Here we look at 13 point defects in crystals that contain strontium. For each one, the table gives the change in volume per atom, distance to the site's neighbours and substitution energy, calculated with MACE-MPA-0 using MACE 0.3.16.

| crystal | crystal structure | defect | change in volume (%) | mean distance to neighbours (Å) | substitution energy (eV) |
|---|---|---|---|---|---|
| Ba2SrTi3O9 | P4mm | Ga-doped, cell of 30 atoms | -0.58 | 2.0116 | 5.256 |
| Sr3Ti2O7 | I4/mmm | Se-doped, cell of 48 atoms | 3.58 | 2.4195 | 4.906 |
| SrSiO3 | cubic perovskite | Bi-doped, cell of 40 atoms | 17.39 | 2.3148 | 4.693 |
| Sr2TaGaO6 | I4/m | Cl-doped, cell of 40 atoms | 2.41 | 2.3683 | 3.535 |
| Sr2SnO4 | Cmce | In-doped, cell of 28 atoms | 2.29 | 2.1744 | 1.605 |
| SrCd2As2 | P-3m1 | Sc-doped, +1.2% biaxial strain in the (0001) plane, cell of 30 atoms | -2.39 | 2.9930 | 1.344 |
| Sr3Sn2O7 | Cmcm | Sb-doped, cell of 24 atoms | 0.22 | 2.0372 | 0.655 |
| BaSrSi4 | P-3m1 | Bi-doped, cell of 24 atoms | 3.84 | 2.7877 | 0.616 |
| SrYCuSe3 | Cmcm | Mn-doped, cell of 36 atoms | 0.40 | 2.5208 | 0.480 |
| BaSrCa2Sn2 | Pmn2_1 | Y-doped, cell of 24 atoms | -0.55 | 3.1592 | 0.214 |
| BaSr | CsCl type | Eu-doped, cell of 32 atoms | -0.72 | 4.1665 | 0.085 |
| SrIn2As2 | P6_3/mmc | P-doped, cell of 30 atoms | -0.75 | 2.6890 | 0.038 |
| SrAl2GaSi | P-3m1 | Au-doped, cell of 40 atoms | -0.12 | 2.5738 | -0.698 |

Among these crystals, the substitution energy is highest for Ga-doped Ba2SrTi3O9, where it reaches 5.256 eV. It is lowest for Au-doped SrAl2GaSi, at -0.698 eV. Comparing any two crystals in the table, the one with the higher substitution energy will usually have the smaller distance to the site's neighbours. This is a general pattern rather than a rule without exceptions. Se-doped Sr3Ti2O7 does not follow this pattern. Its substitution energy of 4.906 eV is higher than the 0.655 eV of Sb-doped Sr3Sn2O7, yet its distance to the site's neighbours, 2.4195 Å, is larger than that of Sb-doped Sr3Sn2O7 (2.0372 Å). On average, the substitution energy is 3.442 eV for the 6 crystals that contain oxygen and 0.297 eV for all the others. For these defects, which are all neutral, the energies are based on exchanging atoms with the pure elements.